**Computed bulk modulus, Poisson's ratio, volume per atom and shear modulus for a set of crystals that contain tin**

The following table collects bulk modulus, Poisson's ratio, volume per atom and shear modulus for 13 crystals that contain tin. These are calculated values, obtained with PET-OMat-S using UPET.

```
crystal,structure,bulk modulus (GPa),Poisson's ratio,volume per atom (Å³),shear modulus (GPa)
Sn2Bi2Se5,Cm,31,0.277,30.530,16.0
BaSn2,P-3m1,29,0.260,36.682,16.4
CoSnF6,Fm-3m,77,0.315,16.522,32.3
Co3Mo3Si2GeSn,Pm,175,0.382,14.771,44.9
PtSnPb4C4,P3m1,79,0.389,20.203,19.0
InCuSn2,P-3m1,42,0.365,24.457,12.5
SnPbSbN,P3m1,38,0.402,24.403,8.0
Mg4HfSi2SnN8,P1,140,0.269,12.506,76.9
Sn6Pb2Te2Se5S,Pm,19,0.272,29.974,10.3
Cu3Ag3Sn2,Amm2,85,0.400,17.162,17.9
GeSn3C2,Cm,79,0.251,20.157,47.0
Sn4Te3Se,P4/mmm,39,0.278,31.659,20.2
Th5Sn3,P6_3/mcm,69,0.302,31.269,31.6
```

The bulk modulus and the volume per atom tend to move in opposite directions: where the bulk modulus is higher, the volume per atom is mostly smaller. Sn4Te3Se and Sn6Pb2Te2Se5S are one example that goes against this tendency. Sn4Te3Se has the higher bulk modulus (39 GPa against 19 GPa), but its volume per atom is larger: 31.659 Å³ against 29.974 Å³. Of all the crystals listed, BaSn2 has the largest volume per atom, at 36.682 Å³. The smallest volume per atom belongs to Mg4HfSi2SnN8, at 12.506 Å³.